We consider 10 crystals that contain vanadium. Their Fermi velocity and density were computed in Quantum ESPRESSO 7.5 at the WC level and are listed below.

```
crystal,structure,mean Fermi velocity (×10⁵ m/s),density (g/cm³)
VC,rock salt,4.784,5.957
VSe,rock salt,2.023,6.075
VO,rock salt,4.449,6.289
VN,rock salt,4.593,6.338
VRuSi,half-Heusler,2.286,6.573
VMoN2,P-3m1,4.971,7.925
TaVCN,P-6m2,4.694,9.275
VPtSi,half-Heusler,1.662,9.487
TaVC2,P4/mmm,5.295,10.555
HfV,WC type,2.270,10.603
```

At the top of the range lies HfV, with a density of 10.603 g/cm³. At the bottom lies VC, with 5.957 g/cm³. In this table, the Fermi velocity and the density show no clear relation. In Fermi velocity, VRuSi and HfV are nearly alike, at 2.286 ×10⁵ m/s and 2.270 ×10⁵ m/s. In density they differ clearly, at 6.573 g/cm³ and 10.603 g/cm³.